# Point defects in crystals that contain phosphorus: change in volume per atom and distance to the site's neighbours

For this part of the report we calculated the change in volume per atom and distance to the site's neighbours of 11 point defects in crystals that contain phosphorus using PBE in VASP, and the results are collected in the table.

```
crystal     crystal structure                                           defect  change in volume (%)  mean distance to neighbours (Å)
MgCuPI                   Pmm2                                           25% Te                  4.64                           2.7050
InB2P3                     R3                                           25% Sn                 11.10                           2.6847
TaP                   WC type                        W-doped, cell of 36 atoms                 −0.50                           2.5131
AlB2P3                   P3m1                       Si-doped, cell of 24 atoms                 −1.76                           2.2384
GaP                     I-4m2  25% Sn, +2.4% biaxial strain in the (001) plane                  5.42                           2.6266
Al2PN                    P3m1                                         5.56% Cd                  0.66                           2.2212
Ta2Nb2AsP3                 C2                                         16.7% Si                  0.74                           2.6072
RuP2                     Pnnm                                         12.5% Co                 −1.23                           2.3093
AlGa2In3P6               P3m1                       Hg-doped, cell of 36 atoms                  0.96                           2.5756
AlGaPN                   P3m1                        C-doped, cell of 36 atoms                 −0.14                           2.0253
AlIn4As3P2                R3m                                         8.33% Cd                 −0.45                           2.5987
```

Crystals with a larger distance to the site's neighbours mostly also have a larger change in volume per atom. One case that goes against this is W-doped TaP compared with Al2PN with 5.56% Cd. With a distance to the site's neighbours of 2.5131 Å against 2.2212 Å, W-doped TaP has the larger distance to the site's neighbours, but its change in volume per atom of −0.50 % is smaller than the 0.66 % of Al2PN with 5.56% Cd. The distance to the site's neighbours is almost the same for MgCuPI with 25% Te (2.7050 Å) and InB2P3 with 25% Sn (2.6847 Å), while the change in volume per atom differs clearly: 4.64 % against 11.10 %. Looking at the distance to the site's neighbours, the two ends are MgCuPI with 25% Te (2.7050 Å) and C-doped AlGaPN (2.0253 Å). For the 5 crystals in the table that contain aluminium, the mean distance to the site's neighbours comes to 2.3318 Å. For all the others it is 2.5743 Å.